**Calculated density and lattice parameter a of crystals of space group R-3 that contain fluorine**

For 8 crystals of space group R-3 that contain fluorine, the table gives density and lattice parameter a as calculated with PET-OMAD-S in UPET 0.3.1. The column of mean atomic mass follows from the formula alone.

```
crystal  density (g/cm³)  mean atomic mass (u)   a (Å)
CdPtF6              6.26                  52.7  5.1561
BaSnF6              5.25                  46.3  7.4194
GaInF6              4.63                  37.3  5.1860
CdSnF6              4.59                  43.1  5.4263
MgPdF6              4.14                  30.6  5.0148
AlGaF6              3.82                  26.3  4.9724
ScInF6              3.50                  34.2  5.6343
LiPF6               2.78                  19.0  4.9744
```

- At the top of the range, BaSnF6 reaches a lattice parameter a of 7.4194 Å. At the bottom stands AlGaF6 with 4.9724 Å.
- The lattice parameter a and the mean atomic mass tend to rise together: a crystal whose lattice parameter a is larger usually has a higher mean atomic mass.
- Compare ScInF6 with CdPtF6: ScInF6 has the larger lattice parameter a, 5.6343 Å against 5.1561 Å, and still its mean atomic mass (34.2 u) is lower than that of CdPtF6 (52.7 u).
- With a lattice parameter a of 5.1561 Å and 5.1860 Å, CdPtF6 and GaInF6 are close, but their mean atomic mass differs clearly, 52.7 u against 37.3 u.